The volume per atom, Poisson's ratio and Debye temperature of 9 crystals that contain zinc are tabulated below. I obtained them from calculations with MACE-MPA-0, carried out in MACE.

```
crystal             volume per atom (Å³)  Poisson's ratio  elastic Debye temperature (K)
ZnCo3N (Pm-3m)                    10.389            0.322                         503.22
Mg2Zn3O5 (R3m)                    12.333            0.339                         462.92
MgHf4ZnO10 (Amm2)                 13.662            0.312                         390.45
MgZn4Cd3O8 (Pm)                   13.994            0.377                         316.05
ZnPt3 (Cu3Au type)                15.139            0.353                         259.03
Th2Zn17 (R-3m)                    16.572            0.275                         313.99
Zn3AsP (Cmme)                     19.794            0.393                         222.34
ZnGeP2 (P-4m2)                    20.605            0.303                         341.90
ZnCdSn2As4 (I-4)                  27.771            0.343                         208.03
```

I find the largest volume per atom for ZnCdSn2As4, 27.771 Å³, and the smallest volume per atom for ZnCo3N, 10.389 Å³. Crystals with a higher Debye temperature tend to have a smaller volume per atom, though not in every case. Not every crystal fits. Compared with ZnPt3, ZnGeP2 has a higher Debye temperature (341.90 K versus 259.03 K) but a larger volume per atom (20.605 Å³ versus 15.139 Å³). Mean volume per atom: 13.330 Å³ for the 3 crystals that contain oxygen, 18.378 Å³ for the others.